The following table reports calculated distance to the site's neighbours, change in volume per atom and density of states near the Fermi level for 9 point defects in crystals that contain molybdenum, obtained with rev-vdW-DF2 in CP2K.

| crystal | crystal structure | defect | mean distance to neighbours (Å) | change in volume (%) | DOS within 0.4 eV of the Fermi level (states/eV per atom) |
|---|---|---|---|---|---|
| W3MoTe8 | Pm | 6.25% Br | 2.83 | -0.11 | 0.3 |
| TiWMoS6 | P3m1 | 16.7% As | 2.62 | -0.07 | 0.5 |
| NbMoSe4 | P-6m2 | Ta-doped, cell of 24 atoms | 2.59 | 0.03 | 0.4 |
| BaMoO3 | Cmmm | 16.7% Sc, +2% biaxial strain in the (110) plane | 2.11 | 0.54 | 0.4 |
| TaMoS4 | P-6m2 | As-doped, cell of 24 atoms | 2.65 | 0.74 | 0.4 |
| TaMo3Se2S6 | Pm | 16.7% As | 2.61 | 0.97 | 0.4 |
| NbMoSeS3 | P3m1 | Br-doped, cell of 24 atoms | 2.69 | 1.36 | 0.3 |
| ReMoSeS3 | Pm | 16.7% Cl | 2.75 | 1.83 | 0.4 |
| ZrAlMoN3 | I4mm | 6.67% S | 2.44 | 3.43 | 0.4 |

With a change in volume per atom of 3.43 %, ZrAlMoN3 with 6.67% S stands at the upper end of the range, while W3MoTe8 with 6.25% Br, at -0.11 %, marks the lower end. Within this set, the change in volume per atom and the distance to the site's neighbours show no clear relation to each other.